This table gives calculated values of the band gaps for 10 crystals that contain boron. The calculations used PBE and were carried out in FLEUR. Prior to these calculations, the structures were relaxed with rev-vdW-DF2. The mean atomic mass follows from the formula of each compound and is included for reference, not as a calculated result.

```
crystal  structure  band gap (eV)  mean atomic mass (u)
InBN2        P-6m2           0.00                    38
BAs       P6_3/mmc           0.00                    43
NiBPN        P-6m2           0.00                    29
BSbN2        P-6m2           0.00                    40
CrBC          R-3m           0.00                    25
BAs          P-6m2           0.50                    43
AlB2N3          Cm           3.09                    15
BN            Fmm2           3.45                    12
BN        P6_3/mmc           3.51                    12
BN           P-6m2           4.33                    12
```

Among the crystals in the table, 7 contain nitrogen. Their mean band gap is 2.05 eV, compared with 0.17 eV for the remainder. The band gap and the mean atomic mass vary largely in opposite directions: a larger band gap usually coincides with a lower mean atomic mass. A counterexample is provided by BAs (P-6m2) and NiBPN. With a band gap of 0.50 eV, BAs (P-6m2) exceeds the 0.00 eV of NiBPN in this respect, yet its mean atomic mass is higher: 43 u, as opposed to 29 u for NiBPN.

With PBE, computed band gaps tend to fall below those obtained by measurement.